Listed here are the effective electron mass and band gap of 11 crystals that contain oxygen, as obtained from r2SCAN calculations run in VASP. All structures come from a preceding relaxation carried out with PBEsol. Mind that the mean atomic mass is not calculated here. It is fixed by the chemical formula.

| crystal | electron mass (mₑ) | band gap (eV) | mean atomic mass (u) |
|---|---|---|---|
| ZrTiO4 (Pmn2_1) | 0.996 | 3.826 | 33.85 |
| ScAl2SbO6 (R3) | 0.804 | 3.060 | 31.67 |
| WMoPb2O8 (I-4) | 1.150 | 3.022 | 68.52 |
| Ba3HfTi2O9 (P-3m1) | 0.674 | 2.554 | 55.35 |
| HfWO5 (Pmn2_1) | 0.687 | 1.037 | 63.19 |
| Hf2SiGeO8 (P-1) | 0.814 | 3.458 | 48.81 |
| LaYHf2O7 (Imma) | 0.721 | 4.375 | 63.34 |
| BaZrO3 (Imma) | 0.537 | 3.840 | 55.31 |
| NiPbBi2O6 (R3) | 1.117 | 1.211 | 77.98 |
| Si3SnO8 (C2) | 0.738 | 4.159 | 27.58 |
| HfNiBi2O6 (R3) | 0.776 | 2.565 | 75.11 |

The largest effective electron mass in the table belongs to WMoPb2O8, at 1.150 mₑ. The smallest belongs to BaZrO3, at 0.537 mₑ. We see no clear connection between the mean atomic mass and the effective electron mass of these crystals.